We take 11 crystals that contain chromium and compare their densities of states near the Fermi level, calculated with WC using SIESTA. Structure relaxation was done first, with PBEsol, and the values here build on those structures. The formula alone gives the mean atomic mass. It does not depend on the calculations.

```
crystal,structure,DOS within 0.2 eV of the Fermi level (states/eV per atom),mean atomic mass (u)
Cr3Si,Pm-3n,0.68,46.0
Ta4CrC5,R-3m,0.33,83.6
Sr2CrCoO6,P4/mmm,0.65,38.2
ZrTiCr2N4,P2/m,0.24,37.4
CrB4,Immm,0.10,19.0
CrSi,P2_13,1.03,40.0
LaCrGe2,Cmcm,0.58,84.0
Cr3Pt2Re3,Amm2,0.93,138.1
Ti4CrAlN2,P-6m2,0.64,37.3
CrWB8,C2/m,0.11,32.2
BaCrSb2,I4/mmm,0.72,108.2
```

Crystals with a higher mean atomic mass tend to have a higher density of states near the Fermi level as well, though not in every case. Compare Ta4CrC5 and Sr2CrCoO6. The mean atomic mass of Ta4CrC5 is higher (83.6 u against 38.2 u), but its density of states near the Fermi level is lower (0.33 states/eV per atom against 0.65 states/eV per atom). Looking at density of states near the Fermi level, the range runs from 0.10 states/eV per atom for CrB4 up to 1.03 states/eV per atom for CrSi. With mean atomic mass values of 37.4 u and 37.3 u, ZrTiCr2N4 and Ti4CrAlN2 are close. Their densities of states near the Fermi level, 0.24 states/eV per atom and 0.64 states/eV per atom, are far apart.